**Table of maximum gap near the Fermi level and distance to the site's neighbours for arsenic-doped crystals that contain oxygen**

Calculations with PBEsol in the unnamed plane-wave code gave the maximum gap near the Fermi level and distance to the site's neighbours of the 9 arsenic-doped crystals that contain oxygen listed here.

| crystal | crystal structure | defect | max. gap near the Fermi level (eV) | mean distance to neighbours (Å) |
|---|---|---|---|---|
| Al2O3 | C2/m | As-doped, cell of 60 atoms | 2.252 | 2.3778 |
| BaZrO3 | cubic perovskite | As-doped, cell of 40 atoms | 1.220 | 2.4743 |
| In2O3 | R-3c | As-doped, cell of 40 atoms | 0.578 | 2.5019 |
| Bi2SeO2 | I4/mmm | As-doped, cell of 45 atoms | 0.565 | 1.9667 |
| HfGeO4 | P6_3mc | As-doped, cell of 36 atoms | 2.050 | 2.5349 |
| Ba5Ta4O15 | P-3m1 | As-doped, cell of 24 atoms | 0.374 | 2.5119 |
| BeO | P4_2/mnm | As-doped, cell of 32 atoms | 3.173 | 2.0550 |
| MgTiO3 | – | As-doped, sheet, cell of 30 atoms | 0.843 | 2.7249 |
| CaO | rock salt | As-doped, cell of 32 atoms | 2.200 | 2.6318 |

The largest maximum gap near the Fermi level was calculated for As-doped BeO, at 3.173 eV, and the smallest maximum gap near the Fermi level for As-doped Ba5Ta4O15, at 0.374 eV. In these data, the maximum gap near the Fermi level did not follow the distance to the site's neighbours in any recognisable way. The distance to the site's neighbours was almost equal for As-doped HfGeO4 (2.5349 Å) and As-doped Ba5Ta4O15 (2.5119 Å), whereas the maximum gap near the Fermi level was distinctly different (2.050 eV and 0.374 eV).